# Values of lattice parameter b, mean nearest-neighbour distance, lattice parameter c and band gap in a set of crystals of space group P2

We calculated the lattice parameter b, mean nearest-neighbour distance, lattice parameter c and band gap of 14 crystals of space group P2 with LDA, using VASP, and list them in the following table.

| crystal | b (Å) | mean nearest-neighbour distance (Å) | c (Å) | band gap (eV) |
|---|---|---|---|---|
| WSiGeO6 | 6.41 | 1.685 | 5.16 | 0.431 |
| SiSnPbO6 | 6.20 | 1.763 | 5.64 | 1.450 |
| AlSiGeO6 | 5.90 | 1.655 | 5.22 | 0.000 |
| HfSiSnO6 | 6.28 | 1.750 | 5.66 | 3.456 |
| YScTa2O8 | 5.48 | 1.953 | 5.13 | 4.003 |
| MgCdW2O8 | 5.74 | 1.888 | 4.98 | 3.087 |
| SiGeSnO6 | 5.96 | 1.682 | 5.45 | 2.946 |
| GaSiGeO6 | 5.93 | 1.664 | 5.29 | 0.000 |
| SiGe2Pb | 7.60 | 2.625 | 3.92 | 0.000 |
| FeSiGeO6 | 5.98 | 1.669 | 5.32 | 0.401 |
| CdCuW2O8 | 5.78 | 1.886 | 4.96 | 0.000 |
| GaSiGe2 | 7.07 | 2.555 | 3.75 | 0.000 |
| ZnCdW2O8 | 5.77 | 1.886 | 4.97 | 2.815 |
| TaNbIn2O8 | 5.75 | 1.951 | 5.12 | 3.423 |

In most cases, the larger the mean nearest-neighbour distance, the smaller the lattice parameter c. Compared with AlSiGeO6, HfSiSnO6 has a larger mean nearest-neighbour distance (1.750 Å versus 1.655 Å) and yet a larger lattice parameter c (5.66 Å versus 5.22 Å). The same kind of exception is seen for YScTa2O8 relative to CdCuW2O8. The mean nearest-neighbour distance of YScTa2O8 is larger at 1.953 Å versus 1.886 Å, yet its lattice parameter c of 5.13 Å is larger than the 4.96 Å found for CdCuW2O8.